**Change in volume per atom and distance to the site's neighbours of point defects in crystals that contain tin**

Below are the change in volume per atom and distance to the site's neighbours of 6 point defects in crystals that contain tin. They were calculated with vdW-DF-C09. The program was SIESTA.

```
crystal    crystal structure                      defect  change in volume (%)  mean distance to neighbours (Å)
Zn2SiSnN4                 Pc                      25% Al                  0.75                           1.9005
SnS2                I4_1/amd  Rh-doped, cell of 24 atoms                 -2.36                           2.3869
Si5GeSn4                  Cm                    12.5% Sb                  0.66                           2.6784
ZrSnS4                  P3m1                    4.17% As                 -0.33                           2.6810
Sn2TeSeS2               P3m1  In-doped, cell of 24 atoms                 -1.00                           2.7170
Sn2H2S                  C2/m   N-doped, cell of 30 atoms                 -3.63                           2.9387
```

The table shows a tendency. The change in volume per atom mostly falls as the distance to the site's neighbours grows. ZrSnS4 with 4.17% As and Rh-doped SnS2 form an exception. ZrSnS4 with 4.17% As has the larger distance to the site's neighbours of the two, with 2.6810 Å against 2.3869 Å. Its change in volume per atom, however, is larger, with -0.33 % against -2.36 %. The change in volume per atom ranges from -3.63 % for N-doped Sn2H2S to 0.75 % for Zn2SiSnN4 with 25% Al.